**Calculated net spin moment per atom, Fermi velocity and degree of spin polarisation near the Fermi level for crystals that contain silver**

The table below lists the net spin moment per atom, Fermi velocity and degree of spin polarisation near the Fermi level of 10 crystals that contain silver, calculated with WC in FLEUR MaX-R8.1. All calculations start from structures that had already been relaxed with PBE.

| crystal | structure | net moment per atom (μB) | mean Fermi velocity (×10⁵ m/s) | degree of spin polarisation (%) |
|---|---|---|---|---|
| CoCuAgPt | Pmmm | 0.54 | 2.30 | 75 |
| CoAg | Cmmm | 0.88 | 3.25 | 74 |
| CoAg | CsCl type | 0.85 | 3.05 | 73 |
| CoAg | R-3m | 0.89 | 3.38 | 72 |
| Co2CuAg | P-6m2 | 0.86 | 3.12 | 69 |
| FeAg | R-3m | 1.42 | 3.81 | 68 |
| CoAg | P4/nmm | 0.86 | 3.64 | 56 |
| AlCo2Ag | P-6m2 | 0.48 | 2.13 | 53 |
| AlCoAg | P3m1 | 0.35 | 3.08 | 46 |
| TiCo2Ag | P-6m2 | 0.25 | 3.14 | 7 |

- In general, where the net spin moment per atom is larger, the Fermi velocity is higher too, with some exceptions.
- It does not hold for CoCuAgPt and TiCo2Ag. Here the crystal with the larger net spin moment per atom, CoCuAgPt (0.54 μB against 0.25 μB), is also the one whose Fermi velocity is lower (2.30 ×10⁵ m/s against 3.14 ×10⁵ m/s).
- The highest Fermi velocity belongs to FeAg, and the lowest to AlCo2Ag.